For 10 crystals of two elements we list here the Fermi velocities, which were obtained from calculations with PBEsol, carried out in Elk. The geometries on which these values rest were obtained earlier by relaxation with PBE. The column of mean atomic masses is derived from the formulae and does not depend on the calculations.

```
crystal             mean Fermi velocity (×10⁵ m/s)  mean atomic mass (u)
AlIn (R-3m)                                 13.194                    71
AlSb (P4/mmm)                               12.563                    74
MgIn3 (I4/mmm)                              12.153                    92
InSb (I-4m2)                                11.920                   118
Al2Ni (Immm)                                 7.737                    38
NiSi (P6_3/mmc)                              6.804                    43
WP (WC type)                                 6.609                   107
NaGe (Fd-3m)                                 6.300                    48
HfN (NiAs type)                              5.180                    96
NiAg3 (Cu3Au type)                           4.753                    96
```

Among these crystals the Fermi velocity is highest for AlIn, at 13.194 ×10⁵ m/s, and lowest for NiAg3, at 4.753 ×10⁵ m/s. In this table the Fermi velocity does not follow the mean atomic mass in any evident manner. Grouping the crystals shows a mean Fermi velocity of 12.422 ×10⁵ m/s for the 3 that contain indium, set against 7.135 ×10⁵ m/s for all the others.